Listed below are 9 point defects in crystals that contain arsenic together with their distance to the site's neighbours and change in volume per atom. Each value is the result of a SevenNet-0 calculation performed in SevenNet 0.13.0.

| crystal | crystal structure | defect | mean distance to neighbours (Å) | change in volume (%) |
|---|---|---|---|---|
| SrAs2O6 | P-31m | Sn-doped, cell of 27 atoms | 2.08 | 2.58 |
| Al3Ga4As5P2 | R3m | Fe-doped, cell of 42 atoms | 2.27 | -1.64 |
| Al6SbAs2P3 | P3m1 | 25% Si | 2.45 | 0.00 |
| RuAsP | Pmn2_1 | Re-doped, cell of 24 atoms | 2.46 | 0.61 |
| Al3Ga2AsP4 | R3m | Pb-doped, cell of 30 atoms | 2.68 | 3.15 |
| MgCuAs | P4/nmm | Be-doped, cell of 24 atoms | 2.71 | -0.86 |
| Zr2As3Se | P4mm | Br-doped, cell of 24 atoms | 2.94 | 0.73 |
| Ca2AsH | P4/mmm | P-doped, cell of 32 atoms | 3.02 | -0.70 |
| SrCd2As2 | P-3m1 | La-doped, cell of 30 atoms | 3.12 | -1.07 |

Sorting the crystals by distance to the site's neighbours does not bring out any consistent trend in the change in volume per atom. Of the crystals in the table, La-doped SrCd2As2 has the largest distance to the site's neighbours at 3.12 Å, and Sn-doped SrAs2O6 the smallest at 2.08 Å. The 4 crystals that contain phosphorus have a mean distance to the site's neighbours of 2.46 Å, compared with 2.77 Å for the remaining ones. For Pb-doped Al3Ga2AsP4 and Be-doped MgCuAs, the distance to the site's neighbours values of 2.68 Å and 2.71 Å are nearly equal, whereas the change in volume per atom values of 3.15 % and -0.86 % are not.